## Crystals that contain platinum: maximum atomic spin moments

Below are 12 crystals that contain platinum. The columns give their maximum atomic spin moments. These values come from LDA (VWN) calculations in FLEUR. A separate relaxation with PBEsol gave the crystal structures. The mean atomic mass does not come from the calculations. The formula fixes it.

```
crystal              max. spin moment of an atom (μB)  mean atomic mass (u)
MnAgPtPb (F-43m)                                3.887                 141.3
FeCoPt2 (Pmm2)                                  2.952                 126.2
Fe9NiPdPt (Pm)                                  2.664                  71.9
Mn2Fe2CoNiPt2 (Pm)                              2.492                  91.2
CoNiPt (Imm2)                                   1.808                 104.2
Co2Ni2Pt (R3m)                                  1.746                  86.1
Co3Ni3Pt2 (C2/m)                                1.689                  92.9
HfCo2Pt2 (I4/mmm)                               1.535                 137.3
NiPt2Ru (Heusler)                               0.969                 137.5
Al3CoPt4 (P3m1)                                 0.941                 115.0
NiPt3 (Cu3Au type)                              0.673                 161.0
Al8Co3Cu3Pt2 (Pmm2)                             0.307                  60.8
```

Knowing the mean atomic mass does not help to predict the maximum atomic spin moment for these crystals. Of all crystals here, MnAgPtPb has the largest maximum atomic spin moment. Its value is 3.887 μB. The smallest maximum atomic spin moment is that of Al8Co3Cu3Pt2, at 0.307 μB. 3 crystals contain iron. Their mean maximum atomic spin moment is 2.703 μB. The mean for the others is 1.506 μB.